The following table gives calculated values of ionisation energy and minimum direct gap for 8 sheets that contain bismuth. The calculations were carried out in VASP 6.6.1 at the r2SCAN+rVV10 level. As a preliminary step, the crystal structures had been relaxed with r2SCAN+D3(BJ), and these structures were then used unchanged.

```
crystal                         form  ionisation energy (eV)  minimum direct gap (eV)
Bi2S3                   single layer                     6.6                    1.764
Bi2Te3                  single layer                     5.6                    1.517
Bi3SbTe6                single layer                     5.4                    1.310
BiSbTeSe2    turned 180°, Se over Se                     5.7                    1.154
SrBiS2F                 single layer                     5.3                    1.110
Bi2S2O                      2 layers                     5.1                    0.913
Bi2Te2S                     2 layers                     5.4                    0.905
Bi2Sb2Te5Se                 3 layers                     5.0                    0.485
```

As a rule, though not without exceptions, the crystals with a larger minimum direct gap are also those with a higher ionisation energy. One pair that departs from this trend is SrBiS2F and Bi2Te2S. Although the minimum direct gap of SrBiS2F is larger (1.110 eV compared with 0.905 eV), its ionisation energy of 5.3 eV is lower than the 5.4 eV found for Bi2Te2S. Of all the crystals listed, Bi2S3 shows the largest minimum direct gap (1.764 eV) and Bi2Sb2Te5Se the smallest (0.485 eV).